Crystals of space group Cm: band gaps

Using SIESTA 5.4.2 and vdW-DF, I worked out the band gaps of 16 crystals of space group Cm. The results are gathered in the table. The structures themselves come from an earlier relaxation with PBE. I include the mean atomic mass for reference. It depends only on the formula.

| crystal | band gap (eV) | mean atomic mass (u) |
|---|---|---|
| Ga2AsP | 0.86 | 61 |
| ZrHfSiGeO8 | 3.57 | 42 |
| HfSiGeSnO8 | 2.18 | 44 |
| AlGa4As5 | 0.51 | 68 |
| MnFeNi | 0.00 | 56 |
| Al3InO6 | 2.68 | 29 |
| LaTa2AlS8 | 0.96 | 65 |
| MnFePt | 0.00 | 102 |
| LaYTa2S8 | 0.32 | 71 |
| LaScTa2S8 | 0.78 | 67 |
| In2AsP | 0.00 | 84 |
| Al2AsP | 1.74 | 40 |
| LaLuTa2S8 | 0.47 | 78 |
| ScAl3O6 | 4.36 | 22 |
| MnFePd | 0.00 | 72 |
| HfNbSiGeO8 | 0.00 | 42 |

The band gap decreases step by step as one element moves down its group: Al2AsP 1.74 eV, Ga2AsP 0.86 eV, In2AsP 0.00 eV. As a rule of thumb, the band gap and the mean atomic mass pull in opposite directions here: where the band gap is larger, the mean atomic mass tends to be lower. LaScTa2S8 and HfNbSiGeO8 break the pattern. With 0.78 eV, LaScTa2S8 has the larger band gap (against 0.00 eV for HfNbSiGeO8), while its mean atomic mass of 67 u is higher than the 42 u of HfNbSiGeO8. A second exception involves AlGa4As5 and MnFeNi: AlGa4As5 has the larger band gap (0.51 eV against 0.00 eV), yet its mean atomic mass of 68 u is higher than the 56 u of MnFeNi. On average, the band gap is 2.56 eV for the 5 crystals that contain oxygen and 0.51 eV for the rest.